**Distance to the site's neighbours and change in volume per atom of point defects in crystals that contain selenium**

The table below lists the distance to the site's neighbours and change in volume per atom of 10 point defects in crystals that contain selenium, all calculated with PET-OMat-S+D3(BJ) in UPET.

```
crystal,crystal structure,defect,mean distance to neighbours (Å),change in volume (%)
Zn3CdSe2S2,P3m1,25% P,2.43,-1.71
WSe2,P6_3/mmc,"I-doped, cell of 24 atoms",2.73,1.85
InSe,P-6m2,"Sn-doped, +1.5% biaxial strain in the (0001) plane, cell of 32 atoms",2.73,0.25
Pt3SnSe2S6,P3m1,"Cl-doped, cell of 36 atoms",2.51,-0.04
Sn4Se7S,P3m1,"Te-doped, cell of 36 atoms",2.90,0.82
BiSb3Te5Se,R3m,"P-doped, cell of 30 atoms",2.66,-1.74
MgZn3CdSe5,R3m,20% N,2.36,-6.42
MoSe2,P6_3/mmc,"25% Nb, +3% biaxial strain in the (0001) plane",2.59,-0.15
WMoSe4,P-3m1,"As-doped, cell of 36 atoms",2.56,-0.23
HfSeS,P3m1,8.33% Cl,2.67,-0.74
```

At the top end of the distance to the site's neighbours range sits Te-doped Sn4Se7S with 2.90 Å, and at the bottom end sits MgZn3CdSe5 with 20% N with 2.36 Å. On the whole, change in volume per atom and distance to the site's neighbours go together here: where the change in volume per atom is larger, the distance to the site's neighbours is usually larger too. Exceptions exist. Take Cl-doped Pt3SnSe2S6: its change in volume per atom, -0.04 %, is larger than that of P-doped BiSb3Te5Se, -1.74 %. Yet its distance to the site's neighbours, 2.51 Å, is smaller than that of P-doped BiSb3Te5Se, 2.66 Å.